For 12 crystals of space group Pmm2 I computed the density and volume per atom with PET-OMat-S in UPET, and the results are collected in the table below. Unlike the other columns, the mean atomic mass is simply worked out from the formula.

```
crystal      mean atomic mass (u)  density (g/cm³)  volume per atom (Å³)
AlGa5As3P3                     58             4.31                 22.25
AlGa3As2P2                     56             4.18                 22.24
La4Mn3FeSi4                    74             5.91                 20.81
Zr2TaVSi4                      66             6.55                 16.70
HfTiSi2                        71             7.04                 16.67
Al3Ru2W3                      104            11.60                 14.93
ZrTiPb2O6                      65             7.52                 14.35
MnFe2Co7Pt2                    81            11.17                 12.01
MnFeNi5Ru                      63             9.11                 11.51
Fe2CoNi                        57             8.33                 11.42
ZrVN2                          43             6.74                 10.48
CrW2MoC4                       70            11.69                 10.01
```

Crystals with a higher density tend to have a smaller volume per atom, though the trend is not strict. This does not hold for Al3Ru2W3 and ZrVN2: the density of Al3Ru2W3 is higher (11.60 g/cm³ compared with 6.74 g/cm³), but its volume per atom is larger, 14.93 Å³ against 10.48 Å³. The reason Al3Ru2W3 ends up denser than ZrVN2 despite taking more volume per atom is simply that its mean atomic mass is higher, 104 u compared with 43 u. Density is the mean atomic mass over the volume per atom, so the heavier atoms outweigh the extra room.